The table lists mean nearest-neighbour distance, density and maximum atomic spin moment for 7 crystals of space group I4_1/amd that contain oxygen, calculated with PBEsol in VASP 6.6.1.

| crystal | mean nearest-neighbour distance (Å) | density (g/cm³) | max. spin moment of an atom (μB) |
|---|---|---|---|
| EuVO4 | 1.818 | 5.35 | 5.99 |
| DyVO4 | 1.808 | 5.81 | 4.86 |
| ZnCr2O4 | 1.961 | 5.47 | 2.70 |
| NaCr2O4 | 1.976 | 4.22 | 2.31 |
| PrO2 | 2.218 | 5.53 | 1.09 |
| CdNi2O4 | 1.966 | 6.47 | 0.72 |
| Cu2SiO4 | 1.728 | 4.90 | 0.58 |

No crystal in the table exceeds EuVO4 in maximum atomic spin moment (5.99 μB), and none falls below Cu2SiO4 (0.58 μB). No pattern connecting maximum atomic spin moment and mean nearest-neighbour distance emerges from this table.